Density of states near the Fermi level, net spin moment per atom and Fermi velocity for a set of crystals of three elements

The table lists the density of states near the Fermi level, net spin moment per atom and Fermi velocity of 8 crystals of three elements, calculated with LDA in CP2K 2026.2. All structures used here had previously been relaxed with PBEsol.

| crystal | structure | DOS within 0.2 eV of the Fermi level (states/eV per atom) | net moment per atom (μB) | mean Fermi velocity (×10⁵ m/s) |
|---|---|---|---|---|
| CrCo2Si | Heusler | 2.579 | 0.0 | 1.2 |
| CrFeAs2 | P-3m1 | 1.566 | 0.0 | 1.7 |
| MnFeNi2 | Pmmm | 1.274 | 1.4 | 2.4 |
| CrAlCo2 | Heusler | 1.030 | 0.8 | 1.2 |
| NaVO2 | R-3m | 0.785 | 0.5 | 0.9 |
| VMnB2 | Amm2 | 0.650 | 0.4 | 2.8 |
| ScCrH2 | Pmmm | 0.424 | 0.6 | 3.3 |
| MnNiSb | half-Heusler | 0.242 | 1.3 | 8.1 |

Crystals with a higher density of states near the Fermi level mostly have a lower Fermi velocity. CrFeAs2 has a higher density of states near the Fermi level than NaVO2 (1.566 states/eV per atom against 0.785 states/eV per atom), but its Fermi velocity is higher (1.7 ×10⁵ m/s against 0.9 ×10⁵ m/s). Of all crystals in the table, CrCo2Si has the highest density of states near the Fermi level, at 2.579 states/eV per atom. MnNiSb has the lowest, at 0.242 states/eV per atom. Averaged over the 4 crystals that contain chromium, the density of states near the Fermi level is 1.400 states/eV per atom, compared with 0.738 states/eV per atom for the remaining crystals.